We used GPAW with r2SCAN to calculate the distance to the site's neighbours and density of states near the Fermi level of 15 point defects in crystals that contain carbon, and the table summarizes what came out.

```
crystal     crystal structure                                              defect  mean distance to neighbours (Å)  DOS within 0.4 eV of the Fermi level (states/eV per atom)
Nb2AlC               P6_3/mmc                                              25% Cd                           3.0972                                                       0.40
Ti5TaSi2C4               P3m1                                              25% Ga                           2.9496                                                       0.30
Hf4TaC5                  I4/m                                              20% Cl                           2.5286                                                       0.37
Ti2NbCN2                 Imm2                                               25% P                           2.4234                                                       0.33
Re2C                 P6_3/mmc                                              25% Ag                           2.4201                                                       0.50
ScTaC2                   Pmmn                                               25% B                           2.3210                                                       0.26
HfTaC2                 P4/mmm                                               25% N                           2.2746                                                       0.27
NbMoC2                  P-3m1                                              25% Ta                           2.2607                                                       0.60
TaNb3C4                  C2/m                                               25% H                           2.2572                                                       0.31
Ti3NbC4                  Pmmm                                               25% B                           2.2262                                                       0.16
Ti3CN2                  P-3m1                                               25% B                           2.2205                                                       0.33
TaSiC2                   P3m1                                              25% In                           2.1527                                                       0.23
Si2GeC                    R3m  12.5% Al, +0.5% biaxial strain in the (0001) plane                           2.1431                                                       0.11
Si6GeC5                  Pmm2                                               10% B                           1.9686                                                       0.04
Si3C                     C2/m                                               25% B                           1.6906                                                       0.10
```

NbMoC2 with 25% Ta stands out with the highest density of states near the Fermi level, 0.60 states/eV per atom, whereas the lowest value, 0.04 states/eV per atom, is found for Si6GeC5 with 10% B. As a rule, though not in every case, the crystals with a higher density of states near the Fermi level are also those with a larger distance to the site's neighbours.

NbMoC2 with 25% Ta and Ti5TaSi2C4 with 25% Ga go against this tendency: with a density of states near the Fermi level of 0.60 states/eV per atom, NbMoC2 with 25% Ta exceeds Ti5TaSi2C4 with 25% Ga (0.30 states/eV per atom) in this respect, yet its distance to the site's neighbours, 2.2607 Å, is smaller than that of Ti5TaSi2C4 with 25% Ga, 2.9496 Å. Averaged over the 5 crystals that contain silicon, the density of states near the Fermi level is 0.16 states/eV per atom, whereas the remaining crystals average 0.35 states/eV per atom.